# Point defects in crystals that contain boron: maximum atomic spin moment and density of states near the Fermi level

The 10 point defects in crystals that contain boron in the table below are compared by their maximum atomic spin moment and density of states near the Fermi level. Every entry is a calculated value, obtained with r2SCAN as implemented in VASP 6.6.1. The geometries were not optimised in these calculations but taken from an earlier relaxation with PBEsol.

```
crystal     crystal structure                             defect  max. spin moment of an atom (μB)  DOS within 0.4 eV of the Fermi level (states/eV per atom)
CrB2                   P6/mmm       Cr vacancy, cell of 23 atoms                             2.109                                                        0.5
Fe5SiB2                I4/mcm         Ga-doped, cell of 32 atoms                             2.490                                                        0.5
MnB2                   P6/mmm       Mn vacancy, cell of 23 atoms                             2.928                                                        0.2
UWB4                     Cmmm  U-on-W antisite, cell of 24 atoms                             1.675                                                        0.6
FeNiB2                   C2/m   N interstitial, cell of 25 atoms                             1.435                                                        0.4
EuB6                    Pm-3m         Sr-doped, cell of 28 atoms                             6.427                                                        0.5
Fe2CoNi3B6               Amm2         Pd-doped, cell of 24 atoms                             1.667                                                        0.3
Mn2AlB2                  Cmmm         Fe-doped, cell of 25 atoms                             1.674                                                        0.4
FeB                      Cmcm                             25% Cr                             2.048                                                        0.4
Co2B                   I4/mcm         Cl-doped, cell of 24 atoms                             1.343                                                        0.8
```

Of all the entries, Sr-doped EuB6 shows the largest maximum atomic spin moment and Cl-doped Co2B the smallest: 6.427 μB against 1.343 μB. Knowing the maximum atomic spin moment of one of these crystals says little about its density of states near the Fermi level. A close match in maximum atomic spin moment does not guarantee a close match in density of states near the Fermi level. The U-on-W antisite in UWB4 and Pd-doped Fe2CoNi3B6 lie at 1.675 μB and 1.667 μB in the one, yet at 0.6 states/eV per atom and 0.3 states/eV per atom in the other.